For 15 films that contain aluminium, the surface energy and work function were calculated with PBE. The calculations were done in VASP. The table shows the results.

```
crystal           crystal structure    film  surface energy (J/m²)  work function (eV)
Li3Al2(0001)                   R-3m   4.7 Å                   0.75                2.78
BaAl4(100)                   I4/mmm   4.6 Å                   0.81                3.41
AlCu(100)                      C2/m  18.9 Å                   1.31                3.96
Al3Cu(111)               Cu3Au type   9.1 Å                   0.75                4.05
Al5In2(11-20)                  R-3m   6.2 Å                   0.50                4.10
Al5Ni(100)                     C2/m  13.3 Å                   0.80                4.11
ZnAl2Ni(100)                 P2_1/m  12.4 Å                   1.10                4.12
MgAl2Cu(001)                   Cmcm  10.7 Å                   1.40                4.20
Al2Ga(001)                   I4/mmm  11.7 Å                   0.92                4.27
Al4Cu3(100)                    C2/m  13.0 Å                   1.01                4.29
AlNiCu(010)                      Cm   6.8 Å                   1.70                4.38
AlCo(10-11)                    R-3m   7.0 Å                   1.25                4.39
AlPd(110)                 CsCl type   4.4 Å                   1.21                4.78
Al6CoNi3Ru2(010)               Cmmm  12.5 Å                   1.80                4.84
AlGa2N3(10-10)                P-3m1  10.3 Å                   2.75                5.30
```

In most cases, a higher surface energy goes with a larger work function. One exception can be seen when AlCu(100) is compared with Al2Ga(001). AlCu(100) has the higher surface energy, 1.31 J/m² against 0.92 J/m². But its work function is smaller, 3.96 eV against 4.27 eV. AlGa2N3(10-10) has a work function of 5.30 eV. This is the largest work function in the table. Li3Al2(0001) has the smallest work function, at 2.78 eV.